Below are 10 crystals of space group Fmmm with their mean nearest-neighbour distance and formation energy. We computed them with SevenNet-0, using SevenNet.

```
crystal,mean nearest-neighbour distance (Å),formation energy (eV/atom)
SiGeO4,1.65,-2.19
TiSiO4,1.69,-2.93
HfSiO4,1.73,-3.05
ZrSiO4,1.74,-2.93
TaSb3O8F4,1.95,-1.80
Rb2Co3S4,2.46,-0.61
Ti3TaMn4,2.59,-0.32
Re2W,2.66,0.02
WMo2,2.72,-0.02
GeSn,2.72,0.13
```

The mean nearest-neighbour distance and the formation energy mostly go together: a larger mean nearest-neighbour distance usually means a higher formation energy. HfSiO4 is an exception. Its mean nearest-neighbour distance is larger than that of SiGeO4 (1.73 Å against 1.65 Å), but its formation energy is lower (-3.05 eV/atom against -2.19 eV/atom). For the 5 crystals that contain oxygen, the formation energy averages -2.58 eV/atom. The remaining crystals average -0.16 eV/atom. Across the table, the formation energy ranges from -3.05 eV/atom for HfSiO4 to 0.13 eV/atom for GeSn.